What follows are the calculated volume per atom and density of 11 crystals of space group P-3m1. The method was PBE, and the program was the unnamed code. No calculation was needed for the mean atomic mass. The chemical formula fixes it.

| crystal | mean atomic mass (u) | volume per atom (Å³) | density (g/cm³) |
|---|---|---|---|
| Tl2Cu2GeTe | 122.68 | 26.28 | 7.752 |
| La6N | 121.07 | 32.28 | 6.228 |
| PdPt3S8 | 79.01 | 23.81 | 5.510 |
| GeSe5 | 77.91 | 26.13 | 4.951 |
| Y3NbO2 | 65.27 | 20.39 | 5.315 |
| Ni3Cu2 | 60.63 | 11.27 | 8.934 |
| Ga2SnO2 | 58.03 | 16.13 | 5.974 |
| Y2SiF2 | 48.78 | 18.89 | 4.288 |
| Si5N3 | 22.81 | 14.15 | 2.677 |
| AlO | 21.49 | 14.90 | 2.395 |
| Na3B2 | 18.12 | 21.34 | 1.410 |

At the top of the volume per atom scale sits La6N, with 32.28 Å³. At the bottom sits Ni3Cu2, with 11.27 Å³. In most cases, the crystals with the larger volume per atom also show the higher mean atomic mass. Na3B2 and Ni3Cu2 go against this tendency. Na3B2 has the larger volume per atom, 21.34 Å³ against 11.27 Å³. Yet its mean atomic mass is lower, 18.12 u against 60.63 u. Take Tl2Cu2GeTe and GeSe5. Their volume per atom is almost equal, at 26.28 Å³ and 26.13 Å³. Yet the mean atomic mass is 122.68 u for one and 77.91 u for the other.